For each of 16 crystals of space group Pm-3m, the table gives the band gap and formation energy, computed with AM05 using the SIESTA 5.4.2 code.

```
crystal   band gap (eV)  formation energy (eV/atom)
Mg3ZnO4            2.27                     -2.4279
CaZn3O4            0.89                     -1.7489
CsLi3Br4           3.27                     -1.5104
La4SbAs3           0.00                     -1.4341
K4H3I              3.10                     -0.5088
K4ICl3             4.75                     -1.9347
Sc3InN             0.00                     -1.2797
K4I3Cl             4.26                     -1.7553
RbNa3F4            4.84                     -2.7377
Rb3NaF4            5.21                     -2.7894
Zr4CN3             0.00                     -1.8325
Ta3MoC4            0.00                     -0.5048
Zr4C3N             0.00                     -1.2647
Cs3LiBr4           3.71                     -1.8437
Ta3NbC4            0.00                     -0.6782
Ca3SnO             0.00                     -1.7152
```

On the whole, crystals with a larger band gap have a lower formation energy, though the rule is not strict. One pair that breaks the pattern is K4H3I and Zr4CN3. Although K4H3I has a larger band gap (3.10 eV, compared with 0.00 eV for Zr4CN3), its formation energy is higher (-0.5088 eV/atom, compared with -1.8325 eV/atom). A mean formation energy of -1.0700 eV/atom for the 4 crystals that contain carbon compares with -1.8072 eV/atom for all the others.